Listed are 6 films that contain fluorine. For each, ionisation energy, band gap and electron affinity were calculated with LDA, using CP2K. Before the property calculations, each structure was relaxed with PBE.

| crystal | crystal structure | film | ionisation energy (eV) | band gap (eV) | electron affinity (eV) |
|---|---|---|---|---|---|
| CsRbGeF6(110) | F-43m | 6.4 Å | 8.290 | 5.9 | 2.416 |
| K2MgMnF6(110) | C2/m | 9.3 Å | 4.030 | 2.2 | 1.837 |
| LaOF(110) | half-Heusler | 4.1 Å | 5.687 | 4.2 | 1.520 |
| MgZnF4(100) | P-42_1m | 4.7 Å | 9.309 | 4.5 | 4.762 |
| CaZnF4(001) | I4_1/a | 8.4 Å | 8.685 | 4.8 | 3.920 |
| Na4H3F(110) | P4/mmm | 4.8 Å | 4.545 | 3.2 | 1.387 |

Of all entries, MgZnF4(100) has the highest ionisation energy, at 9.309 eV, and K2MgMnF6(110) the lowest, at 4.030 eV. The data show a general tendency for ionisation energy to increase as electron affinity increases. The tendency does not hold for K2MgMnF6(110) compared with LaOF(110). Although K2MgMnF6(110) has the larger electron affinity (1.837 eV, against 1.520 eV for LaOF(110)), its ionisation energy of 4.030 eV is lower than the 5.687 eV of LaOF(110).